This table collects calculated density, volume per atom and density of states near the Fermi level for 11 crystals of two elements, obtained with OFR2 as implemented in VASP 6.6.1.

```
crystal,density (g/cm³),volume per atom (Å³),DOS within 0.2 eV of the Fermi level (states/eV per atom)
Au5Sn (R32),17.0,18.017,0.3
VS2 (rutile),3.7,17.033,0.8
Pd5Mo (P-62m),11.9,14.594,1.0
LaN2 (I4/mmm),6.6,14.049,0.6
V2Al (I4/mmm),5.1,13.856,0.9
IrRu (WC type),17.7,13.773,0.9
Fe3Sn (Cu3Au type),8.9,13.355,0.7
TaNi3 (I4/mmm),12.4,11.929,0.4
NiSi (Pnma),6.1,11.873,0.3
Ni3Ru (Cu3Au type),10.3,11.171,1.8
Mn2N (P-31m),7.1,9.623,0.6
```

In this set of crystals, the volume per atom does not follow the density in any clear way. In g/cm³, density is 1.6605 times the mean atomic mass in u divided by the volume per atom in Å³. Of all entries, IrRu has the highest density (17.7 g/cm³) and VS2 the lowest (3.7 g/cm³).